# Table of lattice parameter a, shear modulus, maximum zone-centre phonon frequency without LO shift and elastic constant C11 for crystals with the Heusler structure

Below are lattice parameter a, shear modulus, maximum zone-centre phonon frequency without LO shift and elastic constant C11 of 12 crystals with the Heusler structure. All values were calculated with MACE-MPA-0 using MACE.

```
crystal  a (Å)  shear modulus (GPa)  max. phonon at Γ, no LO shift (cm⁻¹)  C11 (GPa)
TaAl2Ni   6.10                22.01                                295.98        168
TaAlRu2   6.18               145.19                                313.49        484
Al2CoCu   5.79                60.75                                316.18        203
MnMo2Si   5.99                43.58                                280.42        242
AlNi2W    5.91                33.85                                269.66        206
Ac2ZnSn   8.05                12.04                                101.36         47
Li2MgPb   6.86                12.51                                283.27         25
MnInCo2   6.02                65.67                                221.00        181
AlOs2Mo   6.10                89.57                                257.70        438
Ni2AuSn   6.18                28.76                                162.27        167
LiZn2Ru   6.05                32.48                                339.68        107
Li2LaCd   7.22                 9.07                                242.09         36
```

The shear modulus is highest for TaAlRu2 at 145.19 GPa and lowest for Li2LaCd at 9.07 GPa. Where the elastic constant C11 is higher, the shear modulus is usually higher too.

TaAl2Ni and LiZn2Ru go against this: TaAl2Ni has the higher elastic constant C11 (168 GPa against 107 GPa), yet its shear modulus is lower, 22.01 GPa against 32.48 GPa. Mean shear modulus: 70.27 GPa for the 5 entries that contain aluminium, 29.16 GPa for the rest.